Crystals that contain scandium, Poisson's ratio and Debye temperature from calculation

The Poisson's ratio and Debye temperature of 12 crystals that contain scandium were calculated with PET-MAD-S 1.6 in UPET and are tabulated below. Mean atomic masses derive from the formulas, not from the calculations.

| crystal | Poisson's ratio | elastic Debye temperature (K) | mean atomic mass (u) |
|---|---|---|---|
| Sc2AlN3 (P4/mmm) | 0.17 | 970 | 26 |
| YSc5N6 (P2/m) | 0.17 | 830 | 33 |
| Sc2AlN3 (Immm) | 0.18 | 949 | 26 |
| LuScInN3 (I4mm) | 0.21 | 560 | 63 |
| YSc4InN6 (C2/m) | 0.21 | 706 | 39 |
| Y2ScInN4 (R3m) | 0.24 | 573 | 49 |
| ScTaInC (P3m1) | 0.25 | 355 | 88 |
| Sc3GaN4 (R-3m) | 0.25 | 764 | 33 |
| Sc5GeTe4 (I4/m) | 0.27 | 287 | 81 |
| Mg3ScAg4 (Im-3m) | 0.31 | 277 | 69 |
| Sc4CuAu3 (Im-3m) | 0.32 | 262 | 104 |
| ScInAg2S4 (P222_1) | 0.42 | 169 | 63 |

Crystals with a higher Poisson's ratio generally have a lower Debye temperature. The tendency does not hold for Sc3GaN4 and LuScInN3: the Poisson's ratio of Sc3GaN4 is higher (0.25 against 0.21), while its Debye temperature is higher (764 K against 560 K). Averaged over the 7 crystals that contain nitrogen, the Debye temperature is 765 K, compared with 270 K for the rest.

The calculations do not establish whether all of these crystals can be made, and some of them exist only on paper.